We compute the band gaps of 13 crystals of space group R-3m with r2SCAN, using GPAW, and collect the results in the table. The structures come from a prior relaxation with LDA. The column for mean atomic mass follows directly from each formula and involves no calculation of the crystal.

```
crystal	band gap (eV)	mean atomic mass (u)
RbLaF4	7.41	50
NaGaF4	5.37	28
SrCdO2	2.47	58
ScInN2	2.34	47
Ge5SnN8	1.96	42
ZrGe5N8	1.43	40
ScAlN2	1.16	25
GaP	1.02	50
Al4Ge	0.46	36
Ga4Ge	0.25	70
TiMo	0.00	72
GeB4	0.00	23
NiPt	0.00	127
```

We find no clear link between the mean atomic mass and the band gap in this set.